Calculated with HSE06@PBE in GPAW 26.7.0, the minimum direct gaps of 8 crystals that contain tellurium are collected in the table below. PBE+D3(BJ) was used beforehand to relax the crystal structures. The mean atomic mass is not a calculated result but follows from the formula.

| crystal | structure | minimum direct gap (eV) | mean atomic mass (u) |
|---|---|---|---|
| CdTe | wurtzite | 1.4 | 120 |
| BiSbTeSe2 | P2/m | 0.7 | 123 |
| Sb6Te6Se2S | Cm | 0.5 | 112 |
| MgTe | rock salt | 3.2 | 76 |
| CaAsTe3 | R-3 | 1.5 | 100 |
| TeF4 | P2_12_12_1 | 5.2 | 41 |
| Na4SrTe2F2 | P4/mmm | 1.6 | 53 |
| Ga2TeSe | P6_3mc | 0.9 | 87 |

Where the mean atomic mass is higher, the minimum direct gap tends to be smaller. Compared with Sb6Te6Se2S, CdTe has the higher mean atomic mass (120 u against 112 u), yet its minimum direct gap, at 1.4 eV against 0.5 eV, is larger.